The following 6 films with (001) faces were calculated with PBE+rVV10L in VASP 6.6.1, and the table gives their minimum direct gap, ionisation energy and electron affinity. The input structures were relaxed with PBEsol prior to this work.

| crystal | crystal structure | film | minimum direct gap (eV) | ionisation energy (eV) | electron affinity (eV) |
|---|---|---|---|---|---|
| SiO2(001) | P4_32_12 | 7.0 Å | 3.5 | 8.077 | 4.613 |
| ZrGeO4(001) | I4_1/a | 7.9 Å | 3.9 | 7.537 | 3.703 |
| Al2O3(001) | C2/m | 21.9 Å | 2.9 | 6.590 | 3.734 |
| MgZr2O5(001) | Cmcm | 10.4 Å | 3.8 | 5.372 | 1.679 |
| CdS2(001) | Pa-3 | 9.4 Å | 1.5 | 4.970 | 3.883 |
| BaSe(001) | rock salt | 13.1 Å | 1.8 | 4.237 | 2.461 |

At the upper end of the minimum direct gap range is ZrGeO4(001) with 3.9 eV. At the lower end is CdS2(001) with 1.5 eV. A larger minimum direct gap mostly goes with a higher ionisation energy in this set. ZrGeO4(001) and SiO2(001) do not follow this tendency. ZrGeO4(001) has the larger minimum direct gap (3.9 eV against 3.5 eV), but its ionisation energy (7.537 eV) is lower than that of SiO2(001) (8.077 eV).